Using VASP 6.6.1 with HSE06, the band gap and electron affinity of 15 films with (110) faces were calculated, and they are listed in the following table. All structures used here had first been relaxed with PBEsol.

\begin{tabular}{lrrrr}
\hline
crystal & crystal structure & film & band gap (eV) & electron affinity (eV) \\
\hline
Na2Mg2SbAs(110) & Pmma & 9.0 Å & 1.53 & 2.901 \\
BiVO4(110) & I4\_1/amd & 5.2 Å & 4.75 & 4.050 \\
Pb2SeS(110) & P4mm & 18.4 Å & 1.38 & 3.305 \\
ZrNF(110) & half-Heusler & 5.5 Å & 3.69 & 1.840 \\
ZnCdTe2(110) & I-42d & 11.1 Å & 2.36 & 3.323 \\
GeSn(110) & zinc blende & 4.3 Å, H-capped & 2.26 & 3.024 \\
AlN(110) & rock salt & 8.6 Å & 2.20 & 3.172 \\
YScN2(110) & P4/mmm & 4.7 Å & 1.41 & 1.933 \\
InN(110) & zinc blende & 10.6 Å & 1.11 & 4.726 \\
LiH(110) & rock salt & 14.1 Å & 4.01 & 1.009 \\
SnSe(110) & rock salt & 4.2 Å & 1.77 & 3.403 \\
SiO2(110) & – & 12 Å, O at the surface & 5.82 & 3.452 \\
BeSe(110) & zinc blende & 7.3 Å & 3.48 & 3.157 \\
BaTe(110) & rock salt & 7.4 Å & 1.61 & 2.416 \\
Pb4TeSe2S(110) & P4mm & 12.3 Å & 1.27 & 3.417 \\
\hline
\end{tabular}

Comparing the electron affinity with the band gap across the table reveals no clear pattern. The electron affinity of InN(110), 4.726 eV, is the largest value in the table, and that of LiH(110), 1.009 eV, is the smallest. The electron affinity is almost equal for SiO2(110) and Pb4TeSe2S(110), at 3.452 eV and 3.417 eV, while the band gap differs clearly, at 5.82 eV and 1.27 eV.